# Maximum gap near the Fermi level, change in volume per atom and distance to the site's neighbours of point defects in crystals that contain nitrogen

This table holds maximum gap near the Fermi level, change in volume per atom and distance to the site's neighbours for 10 point defects in crystals that contain nitrogen. The values come from PBEsol calculations in VASP.

```
crystal    crystal structure                      defect  max. gap near the Fermi level (eV)  change in volume (%)  mean distance to neighbours (Å)
Al2GaInN4                 Pm                    12.5% Ge                               1.571                  1.31                           1.9124
Si3N4                 P6_3/m                    16.7% Al                               4.033                  3.38                           1.8261
Sc5AlN6                 P2/m                      20% Mg                               0.461                 -0.86                           2.2660
AlGa2N3                 P3m1                     16.7% O                               0.734                  2.31                           2.0186
Sc4InN5                 R-3m                     6.67% O                               0.535                 -0.31                           2.2828
AlN              zinc blende  Ge-doped, cell of 32 atoms                               1.476                  5.57                           2.2736
YGaN2                  P-4m2  Pb-doped, cell of 32 atoms                               0.517                  0.40                           2.2376
Ge3N4                   P31c   S-doped, cell of 28 atoms                               1.399                  2.81                           2.3408
YGa4InN6                P3m1  As-doped, cell of 36 atoms                               0.758                  3.82                           2.4161
InAlN2                   R3m                       25% C                               0.321                  3.27                           2.0818
```

The largest distance to the site's neighbours belongs to As-doped YGa4InN6, the smallest to Si3N4 with 16.7% Al. Knowing the maximum gap near the Fermi level of a crystal in this table says little about its distance to the site's neighbours.